Computed mean nearest-neighbour distance, interlayer binding energy and layer spacing for sheets that contain gallium

The following table gives mean nearest-neighbour distance, interlayer binding energy and layer spacing for 10 sheets that contain gallium. The values were obtained with PBE+D3(BJ), as implemented in VASP 6.6.1.

| crystal | form | mean nearest-neighbour distance (Å) | binding energy of the two layers (J/m²) | layer spacing (Å) |
|---|---|---|---|---|
| GaInO2 | parallel, O over O | 2.043 | 0.204 | 7.45 |
| GaInS2 | turned 180°, S over a hollow | 2.443 | 0.285 | 7.88 |
| GaSe | turned 180°, Se over Ga | 2.462 | 0.291 | 7.99 |
| GaInSeS | turned 180°, S over Ga | 2.507 | 0.287 | 8.07 |
| GaInSe2 | parallel, Se over a hollow | 2.573 | 0.293 | 8.18 |
| ScGaS3 | parallel, S over Ga | 2.340 | 0.342 | 9.02 |
| GaInTeSe | turned 180°, Se over Te | 2.638 | 0.192 | 9.11 |
| GaInTe2 | turned 180°, Te over Te | 2.696 | 0.183 | 9.39 |
| GaSbTeSe2 | parallel, Se over Se | 2.763 | 0.445 | 9.46 |
| GaIn2Se4 | turned 180°, Se over In | 2.582 | 0.304 | 13.20 |

Among these crystals, the mean nearest-neighbour distance is largest for GaSbTeSe2, at 2.763 Å, and smallest for GaInO2, at 2.043 Å. In general, the layer spacing is larger where the mean nearest-neighbour distance is larger.

GaSe does not follow this tendency: its mean nearest-neighbour distance is larger than that of ScGaS3 (2.462 Å compared with 2.340 Å), yet its layer spacing is smaller (7.99 Å compared with 9.02 Å). A similar mean nearest-neighbour distance does not imply a similar layer spacing: GaInSe2 and GaIn2Se4 have 2.573 Å and 2.582 Å in the first, but 8.18 Å and 13.20 Å in the second.